The formation energy, elastic constant C13 and mean nearest-neighbour distance of crystals of three elements from calculation

The following table reports calculated values of the formation energy, elastic constant C13 and mean nearest-neighbour distance for 9 crystals of three elements, obtained at the PET-OMAD-S level in UPET 0.3.1. Mean atomic masses are included for reference and follow from the formulas rather than from any calculation.

| crystal | formation energy (eV/atom) | C13 (GPa) | mean atomic mass (u) | mean nearest-neighbour distance (Å) |
|---|---|---|---|---|
| LaRh2Si2 (I4/mmm) | −1.11 | 90 | 80.18 | 2.5474 |
| Zn4Te3Se (P3m1) | −0.45 | 27 | 90.41 | 2.5575 |
| Zn4BeTe5 (I-4m2) | −0.38 | 40 | 90.85 | 2.5770 |
| VPdGe (P4/nmm) | −0.38 | 107 | 76.66 | 2.5361 |
| Li3MgCd4 (P-4m2) | −0.25 | 42 | 61.85 | 2.8588 |
| ZnSnTe2 (R-3m) | −0.23 | 39 | 109.82 | 2.9239 |
| Y3Mg2Zn (P-3m1) | −0.16 | 18 | 63.45 | 3.1502 |
| TaSi2C3 (I-4m2) | 0.02 | 151 | 45.53 | 1.9355 |
| Ge4SnC (I-4m2) | 0.45 | 60 | 70.21 | 2.3072 |

Of the crystals in the table, TaSi2C3 has the highest elastic constant C13, at 151 GPa, while Y3Mg2Zn has the lowest, at 18 GPa. The data suggest that the mean nearest-neighbour distance is generally smaller in crystals whose elastic constant C13 is higher. One pair that goes against it is Li3MgCd4 and Zn4Te3Se. Although Li3MgCd4 has the higher elastic constant C13, 42 GPa compared with 27 GPa, its mean nearest-neighbour distance of 2.8588 Å is larger than the 2.5575 Å of Zn4Te3Se. Averaged over the 4 crystals that contain zinc, the elastic constant C13 is 31 GPa, while the other crystals average 90 GPa.